The following table gives the electron affinity and surface energy relative to the bulk and H2 for 7 films that contain tin. The values are results of PBE calculations run in CP2K 2026.2.

```
crystal,crystal structure,film,electron affinity (eV),surface energy against bulk and H2 (J/m²)
Si3Sn(11-20),R3m,"8.1 Å, H-capped",3.4,0.1
Si2GeSn(11-20),P3m1,"8.2 Å, H-capped",3.4,0.2
Si2Ge3Sn(010),Imm2,"6.1 Å, H-capped",3.2,0.2
SiGe2Sn3(11-20),P3m1,"8.6 Å, H-capped",3.9,0.2
GeSn(11-20),R-3m,"8.8 Å, H-capped",4.3,0.3
Ge3Sn(11-20),R3m,"8.5 Å, H-capped",3.8,0.3
SiGeSn2(001),C2/m,"22.5 Å, H-capped",4.3,0.8
```

In general, the electron affinity is larger where the surface energy relative to the bulk and H2 is higher. Against this tendency, Si2Ge3Sn(010) has a higher surface energy relative to the bulk and H2 than Si3Sn(11-20) (0.2 J/m² and 0.1 J/m²) but a smaller electron affinity (3.2 eV and 3.4 eV).